The maximum atomic spin moment and maximum gap near the Fermi level of point defects in crystals that contain sulfur

The table below holds the maximum atomic spin moment and maximum gap near the Fermi level of 11 point defects in crystals that contain sulfur, obtained from PBE0 calculations performed in VASP. These calculations start from structures relaxed with PBEsol.

```
crystal	crystal structure	defect	max. spin moment of an atom (μB)	max. gap near the Fermi level (eV)
ZnHgSeS	P3m1	Sb-doped, cell of 36 atoms	0.219	1.039
ZnHgS2	P3m1	Li-doped, cell of 36 atoms	0.074	1.412
Al2CdS4	spinel	Al vacancy, cell of 27 atoms	0.227	2.264
Cr2S3	R-3	B interstitial, cell of 31 atoms	3.138	0.929
Li3BS3	Pnma	Li vacancy (site 2 of 2), cell of 27 atoms	0.237	3.308
MgS	P6_3mc	P-doped, cell of 48 atoms	0.321	2.967
Mg2ZnCdS4	Pm	Sb-doped, cell of 32 atoms	0.331	1.282
Mg5SeS4	I-4m2	12.5% P	0.336	2.899
Zn3Cd3Se2S4	P3m1	Bi-doped, cell of 36 atoms	0.197	2.146
Mg8SeS7	P3m1	4.76% P	0.320	3.058
LiAlS2	R3m	Pb-doped, cell of 28 atoms	0.295	1.788
```

Among these crystals, the maximum atomic spin moment of the B interstitial in Cr2S3 is largest, at 3.138 μB. That of Li-doped ZnHgS2 is smallest, at 0.074 μB. The data give no clear link between the maximum gap near the Fermi level and the maximum atomic spin moment.